### Table of band gaps for crystals that contain gallium

Using RPBE as implemented in Quantum ESPRESSO, the band gaps were computed for 15 crystals that contain gallium. The table summarizes these values. The crystal structures were relaxed beforehand with a different method, PBE. The mean atomic mass needs no calculation, since it is determined by the formula of each crystal.

| crystal | structure | mean atomic mass (u) | band gap (eV) |
|---|---|---|---|
| AlGaBN3 | P3m1 | 24.9 | 3.267 |
| ScAlGa2O6 | Cm | 30.7 | 3.239 |
| LaYGa2O6 | P4/mmm | 46.3 | 3.115 |
| Al5GaN6 | R32 | 24.1 | 2.867 |
| ScGa2InO6 | R3 | 39.5 | 2.766 |
| LaGa2BiO6 | P4/mmm | 58.3 | 2.607 |
| Sc2GaInO6 | P-6m2 | 37.0 | 2.389 |
| Y2AlGa2InN6 | P1 | 45.3 | 2.210 |
| LaScGa2O6 | P4/mmm | 41.9 | 1.845 |
| Al3Ga2P5 | I-4m2 | 37.5 | 1.701 |
| Sc2AlGaN4 | Cm | 30.3 | 1.107 |
| AlGaAg2O4 | P-3m1 | 47.1 | 1.072 |
| AlGa2As3 | P3m1 | 65.2 | 0.669 |
| Ga2AuPb2 | Aea2 | 150.2 | 0.000 |
| Ga2Cu | CdI2 type | 67.7 | 0.000 |

Little separates LaYGa2O6 and AlGaAg2O4 in mean atomic mass (46.3 u and 47.1 u), but their band gap clearly differs, at 3.115 eV and 1.072 eV respectively. A higher mean atomic mass usually goes together with a smaller band gap in this table. A case that does not fit is that of LaYGa2O6 and Sc2AlGaN4. The mean atomic mass is 46.3 u for LaYGa2O6 and 30.3 u for Sc2AlGaN4, and the band gap is 3.115 eV and 1.107 eV, so the crystal with the higher mean atomic mass here has the larger band gap. It is common for RPBE to give band gaps smaller than those measured.